## Surface energy and density of states near the Fermi level of films with (311) faces

The table lists the surface energy and density of states near the Fermi level of 6 films with (311) faces, calculated with PBEsol in FLEUR.

```
crystal     crystal structure    film  surface energy (J/m²)  DOS within 0.2 eV of the Fermi level (states/eV per atom)
Au(311)                   fcc   3.7 Å                    1.2                                                       0.37
Ni(311)                   fcc  11.5 Å                    2.8                                                       1.67
Co(311)                   fcc  10.4 Å                    3.0                                                       1.10
Al2Pt(311)       antifluorite  10.7 Å                    1.9                                                       0.47
Pd(311)                   fcc  10.5 Å                    2.0                                                       2.12
LaH2(311)            fluorite  10.1 Å                    1.3                                                       0.38
```

The highest density of states near the Fermi level in the table belongs to Pd(311), 2.12 states/eV per atom, the lowest to Au(311), 0.37 states/eV per atom. The surface energy mostly rises with the density of states near the Fermi level: a higher density of states near the Fermi level tends to mean a higher surface energy. Compare Pd(311) with Co(311): density of states near the Fermi level 2.12 states/eV per atom against 1.10 states/eV per atom, surface energy 2.0 J/m² against 3.0 J/m². The density of states near the Fermi level of Pd(311) is higher, and still its surface energy is lower.